# Reading a table of crystals that contain manganese: net spin moments per atom

The net spin moments per atom of 11 crystals that contain manganese appear in the table that follows. They come from calculations with SCAN, carried out in VASP. The crystal structures had been relaxed beforehand with PBEsol. The mean atomic mass column is obtained from the formula alone, not from the computed results.

| crystal | net moment per atom (μB) | mean atomic mass (u) |
|---|---|---|
| Mn2TeO (R-3m) | 0.000 | 63.37 |
| MnSe (NiAs type) | 0.000 | 66.95 |
| MnPd (CsCl type) | 0.000 | 80.68 |
| TiMnS4 (P2_1/c) | 0.519 | 38.51 |
| TaNbMnO6 (P4_2nm) | 0.556 | 47.20 |
| MnS2 (Fd-3m) | 0.992 | 39.69 |
| MnBiS2Cl (C2/m) | 1.000 | 72.70 |
| MnAgPtPb (F-43m) | 1.095 | 141.27 |
| MnPtSb (P-43m) | 1.436 | 123.93 |
| MnFe2 (Fmmm) | 1.705 | 55.54 |
| Mn2AlCo (F-43m) | 1.970 | 48.95 |

The net spin moment per atom does not follow the mean atomic mass in any obvious way here.